For 8 crystals of space group Amm2 that contain oxygen we computed the band gaps at the WC level in Quantum ESPRESSO. The results are given in the following table. Before these calculations, all structures were relaxed with r2SCAN. The mean atomic mass column is derived from the formula alone and is not part of the computed results.

```
crystal,mean atomic mass (u),band gap (eV)
BaCaTi2O6,37,2.1
K2NbSbO6,39,0.7
KScSn2O6,42,1.3
Ca2TaBiO6,57,3.3
KScPb2O6,59,0.0
KLaHf2O6,63,3.5
ScTaPb2O6,74,2.8
ScPb2BiO6,76,0.0
```

The band gap and the mean atomic mass appear unrelated in this table, at least in any clear way. Among the 4 crystals that contain scandium, the mean band gap comes to 1.0 eV. The other crystals reach a mean of 2.4 eV.